For this numerical experiment the mean nearest-neighbour distance and effective electron mass of 8 crystals that contain oxygen were calculated with r2SCAN, using VASP 6.6.1, and the results are collected in the following table.

| crystal | mean nearest-neighbour distance (Å) | electron mass (mₑ) |
|---|---|---|
| SiSn3O8 (Immm) | 1.90 | 0.250 |
| In2Ge2O7 (C2/m) | 1.82 | 0.262 |
| CsRbO (half-Heusler) | 3.02 | 0.359 |
| MgSiO3 (R-3c) | 1.68 | 0.390 |
| Ca2GeO4 (Pbam) | 2.03 | 0.404 |
| GeSnO4 (P321) | 1.82 | 0.438 |
| CaMoPb2O6 (Fm-3m) | 2.14 | 0.745 |
| Hf2TaAlO8 (I-4) | 1.89 | 1.343 |

Sorting the crystals by mean nearest-neighbour distance does not bring their effective electron mass into any recognizable order. Within the table, Hf2TaAlO8 has the largest effective electron mass, at 1.343 mₑ, while SiSn3O8 has the smallest, at 0.250 mₑ. For SiSn3O8 the mean nearest-neighbour distance is 1.90 Å and for Hf2TaAlO8 it is 1.89 Å, so the two hardly differ, yet the effective electron mass amounts to 0.250 mₑ in the first case and 1.343 mₑ in the second.